# Minimum direct gaps for a set of crystals that contain phosphorus

For 10 crystals that contain phosphorus, the minimum direct gaps were calculated with BLYP, using Quantum ESPRESSO, and are given in the following table. The geometries on which these values rest were obtained by relaxation with PBEsol. The mean atomic mass given in the table is not a result of the calculations but follows directly from the chemical formula.

```
crystal           minimum direct gap (eV)  mean atomic mass (u)
LiZnPSe4 (I-4)                      2.046                 59.88
Ba2PCl (R-3m)                       1.158                 85.27
LiZnPTe4 (I-4)                      1.089                 87.67
AlTlP2 (R3m)                        0.482                 73.33
NbPO5 (P4/nmm)                      3.644                 29.12
LiZnPS4 (I-4)                       3.053                 33.08
NaPF6 (R-3)                         7.490                 20.99
NiSi3P4 (I-42m)                     0.577                 33.36
Al4AsP3 (R3m)                       2.394                 34.47
Ag5PS4Cl2 (Amm2)                    1.720                 64.12
```

A larger minimum direct gap goes, as a rule, with a lower mean atomic mass. A counterexample is provided by Ag5PS4Cl2 and NiSi3P4. The minimum direct gap is 1.720 eV for Ag5PS4Cl2 and 0.577 eV for NiSi3P4, so that of Ag5PS4Cl2 is larger. The mean atomic mass is 64.12 u for Ag5PS4Cl2 and 33.36 u for NiSi3P4, so that of Ag5PS4Cl2 is higher.